Each row gives one of 6 crystals of space group P-3m1. The columns hold the minimum direct gap, transverse speed of sound, c-axis lattice thermal conductivity at 300 K and c-axis thermal expansion coefficient at 300 K, as calculated with PBEsol in VASP.

```
crystal   minimum direct gap (eV)  transverse speed of sound (km/s)  c-axis lattice thermal conductivity at 300 K (W/(m K))  c-axis thermal expansion coefficient at 300 K (×10⁻⁶/K)
Al2GaN3                      3.96                              6.04                                                   16.85                                                        8
CaMg2N2                      2.13                              5.11                                                   11.60                                                       18
La2SO2                       3.17                              3.01                                                    9.08                                                       10
BaMg2Sb2                     1.52                              2.39                                                    5.88                                                       17
CaMg2Bi2                     0.51                              2.05                                                    4.01                                                       19
CaCd2As2                     0.27                              2.33                                                    2.04                                                       20
```

Al2GaN3 has the highest transverse speed of sound in the table, at 6.04 km/s. CaMg2Bi2 has the lowest, at 2.05 km/s. Where the transverse speed of sound is higher, the c-axis lattice thermal conductivity at 300 K is mostly higher too. CaCd2As2 and CaMg2Bi2 do not fit the tendency. The transverse speed of sound is 2.33 km/s for CaCd2As2 and 2.05 km/s for CaMg2Bi2. The c-axis lattice thermal conductivity at 300 K is 2.04 W/(m K) for CaCd2As2 and 4.01 W/(m K) for CaMg2Bi2, so the c-axis lattice thermal conductivity at 300 K of CaCd2As2 is lower.